**Crystals of space group C222, density, volume per atom, maximum zone-centre phonon frequency without LO shift and minimum optical phonon frequency**

This entry lists 10 crystals of space group C222 together with their density, volume per atom, maximum zone-centre phonon frequency without LO shift and minimum optical phonon frequency, which I obtained from PET-OMat-S calculations in UPET.

```
crystal        density (g/cm³)  volume per atom (Å³)  max. phonon at Γ, no LO shift (cm⁻¹)  min. optical phonon at Γ (cm⁻¹)
AuPdBi8                  11.12                29.498                                103.31                               23
NbW2Si6                   8.30                13.984                                417.27                              140
ZnFeSn8                   7.36                24.149                                202.70                               37
Cr2WSi6                   6.71                12.548                                461.20                              166
Zr2CoNi2RuSi4             6.70                14.187                                481.42                              109
ZrHfV2O8                  5.35                12.918                                807.25                             -776
Nb2VSi6                   5.27                14.192                                415.65                              147
Mg4Sc2NbVSb4              5.23                21.634                                316.05                               52
ZrTi2MoO8                 4.41                12.879                                758.29                             -117
ZrTi2NbO8                 4.34                13.013                                772.67                               92
```

In this set the maximum zone-centre phonon frequency without LO shift does not follow the minimum optical phonon frequency in any clear way. Cr2WSi6 has the highest minimum optical phonon frequency in the table, 166 cm⁻¹, and ZrHfV2O8 the lowest, -776 cm⁻¹. I get a mean minimum optical phonon frequency of -267 cm⁻¹ for the 3 crystals that contain oxygen and 96 cm⁻¹ for the remaining ones. I list imaginary phonon frequencies as negative numbers in the table. Where one appears, the structure is not stable in the form given here.